**Crystals that contain zirconium: calculated mean nearest-neighbour distance, density and formation energy**

We calculated the mean nearest-neighbour distance, density and formation energy of 16 crystals that contain zirconium with PBE as implemented in CP2K, and the table that follows reports the values obtained. Unlike the other columns, the mean atomic mass was not calculated but derived from the formula of each crystal.

| crystal | structure | mean nearest-neighbour distance (Å) | density (g/cm³) | formation energy (eV/atom) | mean atomic mass (u) |
|---|---|---|---|---|---|
| ZrSiN2O | Cc | 1.737 | 3.5 | -1.829 | 33 |
| ZrSi3O8 | P2/m | 1.837 | 4.5 | -2.598 | 25 |
| ZrHf2TiO8 | I-4 | 1.977 | 7.8 | -3.393 | 52 |
| ZrHfTi2O8 | Pmmm | 2.018 | 5.8 | -3.200 | 41 |
| ZrHf2GeO8 | R3m | 2.147 | 8.5 | -2.811 | 54 |
| ZrAlMo4N6 | P-3m1 | 2.155 | 7.9 | -0.632 | 49 |
| SrZrO3 | I4/mcm | 2.219 | 5.2 | -3.293 | 45 |
| CaZr2PbO6 | P4/mmm | 2.248 | 6.0 | -2.795 | 53 |
| Ba2SrZr3O9 | Cmmm | 2.282 | 5.7 | -3.284 | 52 |
| ZrC | rock salt | 2.362 | 6.5 | -0.939 | 52 |
| ZrCo5PtGe6 | Cmm2 | 2.473 | 9.2 | -0.235 | 78 |
| ZrHfSe4 | I4_1/a | 2.631 | 6.6 | -1.077 | 98 |
| Zr2CoCu | Pm | 2.663 | 7.4 | -0.237 | 76 |
| ZrAl2 | P6/mmm | 2.709 | 4.4 | -0.456 | 48 |
| ZrTiTaV | Pmm2 | 2.802 | 8.6 | 0.144 | 93 |
| ScZrPt4 | F-43m | 2.810 | 14.3 | -0.889 | 153 |

The calculated mean nearest-neighbour distance reaches its largest value for ScZrPt4, namely 2.810 Å, and its smallest for ZrSiN2O, namely 1.737 Å. The mean atomic mass and the mean nearest-neighbour distance broadly rise together: crystals whose mean atomic mass is higher usually also have a larger mean nearest-neighbour distance. An exception to the trend appears when ZrHf2GeO8 is compared with ZrAl2. The mean atomic mass of ZrHf2GeO8, 54 u, is higher than that of ZrAl2, 48 u, and still its mean nearest-neighbour distance is smaller, 2.147 Å against 2.709 Å. The same kind of deviation also occurs for ZrHf2TiO8 relative to SrZrO3, where a higher mean atomic mass (52 u versus 45 u) is accompanied by a mean nearest-neighbour distance that is smaller (1.977 Å versus 2.219 Å).